The table below covers 10 crystals of three elements. The net spin moments per atom in it were calculated with PBEsol, using Elk. You get the mean atomic mass straight from the formula, so it isn't a calculated result.

```
crystal                    net moment per atom (μB)  mean atomic mass (u)
ZrGaCo2 (Heusler)                              0.24                 69.70
CeAuSn (P6_3mc)                                0.33                151.93
TmNiSb (half-Heusler)                          0.56                116.46
TmNiAs (half-Heusler)                          0.58                100.85
CrNF (Cmmm)                                    0.66                 28.33
GdTiO3 (cubic perovskite)                      1.31                 50.62
GdAg3B (Pm-3m)                                 1.42                 98.33
GdNi3B (Pm-3m)                                 1.45                 68.83
EuPdSb (P6_3/mmc)                              2.20                126.71
EuCuSb (P6_3/mmc)                              2.33                112.42
```

Among these crystals, EuCuSb has the largest net spin moment per atom, 2.33 μB, while ZrGaCo2 has the smallest, 0.24 μB. Mean atomic mass and net spin moment per atom don't seem to be connected in any clear way for these crystals.

For the net spin moment per atom, the 3 crystals that contain antimony give a mean of 1.70 μB, and all the others a mean of 0.86 μB. Compare ZrGaCo2 and GdNi3B. Their mean atomic mass is nearly the same, 69.70 u and 68.83 u, but their net spin moment per atom differs clearly, 0.24 μB against 1.45 μB.